Worked example with crystals that contain titanium and their mean nearest-neighbour distance and formation energy

For this exercise we took 15 crystals that contain titanium and calculated their mean nearest-neighbour distance and formation energy with SevenNet-0, using SevenNet. The results are in the table.

```
crystal	structure	mean nearest-neighbour distance (Å)	formation energy (eV/atom)
SrTi2PbO6	P4mm	2.060	-2.76
TiCoGe	P31m	2.464	-0.65
Ti3AlRu8	R3m	2.659	-0.13
Zr3TiO8	R-3m	2.153	-3.19
Ti2SnPbO6	P4/mmm	2.140	-2.28
TiO2	P4_2/nmc	1.899	-2.97
ZrTiSi2	Pmn2_1	2.539	-0.86
NaLaTi2O6	I-42m	2.078	-3.07
TiGe2SnO6	P4/mmm	2.097	-1.46
TiPdRu2Si2	P-6m2	2.498	-0.50
Ba2HfTiO6	Fm-3m	2.200	-3.27
TiIrO4	Cmmm	1.991	-1.86
BaTi2PbO6	Pmm2	2.027	-2.75
TiSnSe4	Imma	2.605	-0.77
TiMo7	Im-3m	2.744	-0.13
```

Next we compared the mean nearest-neighbour distance with the formation energy. Crystals with a larger mean nearest-neighbour distance mostly had a higher formation energy as well, though not in every case. The trend did not hold for every pair. Ba2HfTiO6 had the larger mean nearest-neighbour distance (2.200 Å against 1.991 Å), yet its formation energy (-3.27 eV/atom) was lower than that of TiIrO4 (-1.86 eV/atom). The tendency did not hold for Zr3TiO8 and BaTi2PbO6 either. Although Zr3TiO8 had a larger mean nearest-neighbour distance (2.153 Å, compared with 2.027 Å for BaTi2PbO6), its formation energy (-3.19 eV/atom) was lower than that of BaTi2PbO6 (-2.75 eV/atom). The 9 crystals that contain oxygen had a mean formation energy of -2.62 eV/atom. For the other crystals the mean was -0.51 eV/atom.